The following table gathers the distance to the site's neighbours, substitution energy and change in volume per atom of 8 cadmium-doped crystals. All values come from calculations with MACE-MPA-0, carried out in MACE 0.3.16.

| crystal | crystal structure | defect | mean distance to neighbours (Å) | substitution energy (eV) | change in volume (%) |
|---|---|---|---|---|---|
| Sc3InN4 | P4/mmm | Cd-doped, cell of 32 atoms | 2.37 | 0.95 | 0.77 |
| Li7Sn2 | Cmmm | Cd-doped, cell of 36 atoms | 3.08 | 1.19 | 1.27 |
| Ag | fcc | Cd-doped, cell of 27 atoms | 2.96 | −0.21 | 0.56 |
| MgZn3Hg2S6 | Cm | Cd-doped, cell of 24 atoms | 2.54 | 0.40 | 2.20 |
| Al3CoCuIr | P4mm | Cd-doped, cell of 24 atoms | 2.71 | 1.66 | 2.36 |
| InAgAu3 | P3m1 | Cd-doped, cell of 30 atoms | 3.10 | 0.21 | −0.07 |
| ScAlIn2O6 | R3 | Cd-doped, cell of 40 atoms | 2.27 | 5.94 | 4.10 |
| InGaZnO4 | R3m | Cd-doped, cell of 28 atoms | 2.19 | 3.09 | 3.33 |

In the table, Cd-doped ScAlIn2O6 has the highest substitution energy and Cd-doped Ag the lowest, with values of 5.94 eV and −0.21 eV respectively. On the whole, crystals with a higher substitution energy also tend to have a larger change in volume per atom, although the trend is not without exceptions. Cd-doped Sc3InN4 is one case that doesn't fit. Its substitution energy of 0.95 eV is higher than the 0.40 eV of Cd-doped MgZn3Hg2S6. Its change in volume per atom of 0.77 % is smaller than the 2.20 % of Cd-doped MgZn3Hg2S6. If we separate out the 4 crystals that contain indium, their mean substitution energy comes to 2.55 eV, compared with 0.76 eV for the others. The energies listed are those of neutral defects, where atoms are exchanged with the pure elements.